Calculated maximum zone-centre phonon frequency without LO shift, density and minimum optical phonon frequency of crystals of space group R3m that contain sulfur

For 6 crystals of space group R3m that contain sulfur, the maximum zone-centre phonon frequency without LO shift, density and minimum optical phonon frequency were calculated with SevenNet-l3i5+D3(BJ). The calculations were performed with SevenNet, and the results are collected in the table.

| crystal | max. phonon at Γ, no LO shift (cm⁻¹) | density (g/cm³) | min. optical phonon at Γ (cm⁻¹) |
|---|---|---|---|
| As2Te2S | 236.2 | 6.157 | -76 |
| WSeS | 402.4 | 8.983 | 164 |
| MoSeS | 416.8 | 6.274 | 172 |
| In2CS | 591.9 | 5.493 | 73 |
| Ga2CS | 603.1 | 4.839 | 102 |
| Al2CS | 730.6 | 2.673 | 135 |

The density is highest for WSeS (8.983 g/cm³) and lowest for Al2CS (2.673 g/cm³). In general, a higher maximum zone-centre phonon frequency without LO shift is accompanied by a lower density. Counter to this tendency, the density of WSeS (8.983 g/cm³) is higher than that of As2Te2S (6.157 g/cm³), even though the maximum zone-centre phonon frequency without LO shift of WSeS is higher (402.4 cm⁻¹ vs 236.2 cm⁻¹). The phonon frequencies are tabulated with imaginary modes given as negative numbers. If one of these occurs, the structure is not stable in this form.